# Results for crystals that contain zinc: band gaps

We calculated band gaps for 10 crystals that contain zinc. The method was evGW@r2SCAN and the program was VASP. The results are collected in the table below. The crystal structures were relaxed beforehand with PBEsol, a different method from the one used for these values. Unlike the other columns, the mean atomic mass was not computed. It is simply read off from the formula.

```
crystal         structure  mean atomic mass (u)  band gap (eV)
ZnCd3Se4            P-43m                    90           1.83
Mg2ZnCdTe4             Cm                    92           3.03
ZnHgSeS              P3m1                    94           1.35
Mg2ZnHgTe4             Cm                   103           2.26
ZnCd3S4             P-43m                    66           2.67
ZnSiAs2             I-42d                    61           1.73
ZnCdTeSe             P3m1                    96           2.09
Zn2Be3CdTe3Se3       P31m                    74           2.94
MgZnO2              I-42d                    30           5.10
ZnSiP2              I-42d                    39           2.09
```

The mean atomic mass does not follow the band gap in any obvious way. Neither one rises or falls with the other across the table. The 3 crystals that contain magnesium have a mean band gap of 3.46 eV. For the rest, the mean is 2.10 eV. MgZnO2 has the largest band gap in the table, 5.10 eV. At the other end, ZnHgSeS has the smallest band gap, 1.35 eV.